Crystals of space group Cmm2 and their calculated density and lattice parameter c

All values of density and lattice parameter c in the table refer to 10 crystals of space group Cmm2 and were computed with UPET at the PET-MAD-S 1.6+D3(BJ) level.

| crystal | density (g/cm³) | c (Å) |
|---|---|---|
| InB7N8 | 3.234 | 4.560 |
| Sc5Al3N8 | 4.304 | 6.090 |
| Ga2AsP | 4.820 | 5.523 |
| Sc5Al2InN8 | 4.928 | 6.200 |
| Y3Al5N8 | 4.987 | 6.209 |
| Y3Sc5N8 | 5.035 | 6.563 |
| ZnCd3Te2S2 | 5.382 | 6.065 |
| Sc5In3N8 | 6.067 | 6.396 |
| Zr2HfTiO8 | 6.157 | 6.348 |
| Y3In5N8 | 7.514 | 6.603 |

- A larger lattice parameter c is mostly found in crystals whose density is also higher.
- For ZnCd3Te2S2 and Sc5Al2InN8 the tendency does not hold. With 5.382 g/cm³, the density of ZnCd3Te2S2 is higher than the 4.928 g/cm³ of Sc5Al2InN8, yet its lattice parameter c, 6.065 Å, is smaller than 6.200 Å.
- The highest density in the table is found for Y3In5N8, at 7.514 g/cm³, and the lowest for InB7N8, at 3.234 g/cm³.